The change in volume per atom and distance to the site's neighbours of 6 hafnium-doped crystals that contain tellurium are listed in the table below. All values were calculated at the PBEsol level with the unnamed code.

```
crystal       crystal structure                      defect  change in volume (%)  mean distance to neighbours (Å)
ZnTe                   wurtzite  Hf-doped, cell of 36 atoms                 2.114                           2.7649
SbAs3Te3Se3                  P1  Hf-doped, cell of 30 atoms                 0.767                           2.7832
SrZrTeO6                   P312  Hf-doped, cell of 54 atoms                −0.098                           2.0860
ZrTe                    WC type  Hf-doped, cell of 36 atoms                −0.167                           2.8825
Zr5Te4                     I4/m  Hf-doped, cell of 27 atoms                −0.292                           2.9618
Bi2Sb4Te7Se2                 P1  Hf-doped, cell of 30 atoms                −0.667                           2.8328
```

A tendency for the distance to the site's neighbours to be smaller in crystals whose change in volume per atom is larger can be seen in the table. This tendency does not hold for Hf-doped ZnTe and Hf-doped SrZrTeO6. Although Hf-doped ZnTe has the larger change in volume per atom of the two (2.114 % against −0.098 %), its distance to the site's neighbours, 2.7649 Å, is larger than that of Hf-doped SrZrTeO6, 2.0860 Å.